### The surface energy and mean nearest-neighbour distance of films with (001) faces

This table collects calculated values of surface energy and mean nearest-neighbour distance for 8 films with (001) faces. The calculations used MACE-MPA-0 as implemented in MACE.

| crystal | crystal structure | film | surface energy (J/m²) | mean nearest-neighbour distance (Å) |
|---|---|---|---|---|
| ZnO(001) | rock salt | 6.4 Å | 0.7 | 2.1676 |
| ScN(001) | rock salt | 4.5 Å | 1.1 | 2.1150 |
| TiRuGe(001) | P4/nmm | 18.2 Å | 1.2 | 2.5936 |
| Zr2HfN3(001) | I4/mmm | 6.9 Å | 1.4 | 2.2476 |
| TiN(001) | rock salt | 4.2 Å | 1.4 | 2.1272 |
| Ta2NbSi3Ge3(001) | C2 | 20.1 Å | 1.6 | 2.6380 |
| FeNi(001) | C2/m | 12.8 Å | 2.7 | 2.4539 |
| Ir(001) | fcc | 17.3 Å | 2.9 | 2.6888 |

The surface energy is highest for Ir(001) (2.9 J/m²). It is lowest for ZnO(001) (0.7 J/m²). The mean nearest-neighbour distance broadly follows the surface energy. Zr2HfN3(001) and TiRuGe(001) form an exception. The surface energy of Zr2HfN3(001) (1.4 J/m²) is higher than that of TiRuGe(001) (1.2 J/m²). Even so, the mean nearest-neighbour distance of Zr2HfN3(001) (2.2476 Å) is smaller than that of TiRuGe(001) (2.5936 Å).